The following 13 crystals of four elements are shown with elastic constant C33, volume per atom and elastic constant C12. The calculations used PBEsol and were run in the unnamed plane-wave code.

| crystal | structure | C33 (GPa) | volume per atom (Å³) | C12 (GPa) |
|---|---|---|---|---|
| TaNbV2C4 | P4/mmm | 707.3 | 10.0 | 226.08 |
| ZrNb2VN4 | P3m1 | 644.2 | 10.2 | 188.69 |
| Zr2HfTiN4 | P4/mmm | 616.4 | 11.2 | 106.68 |
| Ta2Nb3MoC6 | P3m1 | 568.0 | 10.8 | 165.55 |
| ZrAlCN | R3m | 448.5 | 10.8 | 133.77 |
| Li2NbSbO6 | P4/m | 447.3 | 11.2 | 122.17 |
| Sc2FeGe2Sn4 | I4/mmm | 166.2 | 20.8 | 64.03 |
| ScZnAsSe | R3m | 106.6 | 25.0 | 42.35 |
| Ga4SbAs2P | P-42m | 105.4 | 23.4 | 46.73 |
| MgCdSeS | P3m1 | 80.9 | 25.3 | 45.43 |
| K2ZrSb2S6 | P-3 | 47.8 | 26.5 | 22.98 |
| ScGaAs2O8 | P-4 | 33.2 | 18.5 | −4.33 |
| Rb4TaGaF12 | P-3m1 | 13.0 | 17.7 | 13.64 |

The elastic constant C33 is highest for TaNbV2C4 (707.3 GPa) and lowest for Rb4TaGaF12 (13.0 GPa). A higher elastic constant C33 goes with a higher elastic constant C12 in most cases here. One exception is Zr2HfTiN4 against ZrAlCN. Zr2HfTiN4 has the higher elastic constant C33 (616.4 GPa against 448.5 GPa), but its elastic constant C12 is lower: 106.68 GPa against 133.77 GPa. The mean elastic constant C33 is 591.7 GPa for the 4 crystals that contain niobium and 179.8 GPa for the rest.